Crystals that contain scandium and their minimum optical phonon frequency and density

We calculated the minimum optical phonon frequency and density of 15 crystals that contain scandium with MACE-MPA-0+D3(BJ), using MACE, and the results are listed below.

\begin{tabular}{lrrr}
\hline
crystal & structure & min. optical phonon at Γ (cm⁻¹) & density (g/cm³) \\
\hline
Sc2O3 & P-3m1 & 186.91 & 4.164 \\
YScO3 & R3c & 164.57 & 4.669 \\
ScBiO3 & R3c & 77.79 & 7.240 \\
LaScO3 & P-3m1 & 73.88 & 5.655 \\
ScInO3 & P6\_3/mmc & 68.08 & 5.337 \\
Sc2Se3 & R-3m & 66.06 & 4.716 \\
La2YScO6 & P3m1 & 45.76 & 5.960 \\
Sc2GaInS6 & P-3m1 & 21.96 & 3.520 \\
LaSc3Se6 & Imm2 & -45.51 & 4.940 \\
LaScO3 & I4/mcm & -162.11 & 5.866 \\
La3Sc2N5 & C2/m & -174.96 & 6.282 \\
ScNbBr2N2 & Pmm2 & -181.01 & 4.584 \\
ScNbPb2O6 & P4/mmm & -191.54 & 7.857 \\
ScAlO3 & I4/mcm & -294.91 & 4.257 \\
LuScO3 & I4/mcm & -341.86 & 6.761 \\
\hline
\end{tabular}

In this table there is no clear relation between minimum optical phonon frequency and density. The minimum optical phonon frequency ranges from -341.86 cm⁻¹ for LuScO3 up to 186.91 cm⁻¹ for Sc2O3. Phonon frequencies below zero in this table are imaginary frequencies written with a minus sign. Any such frequency means the structure cannot be stable in this form.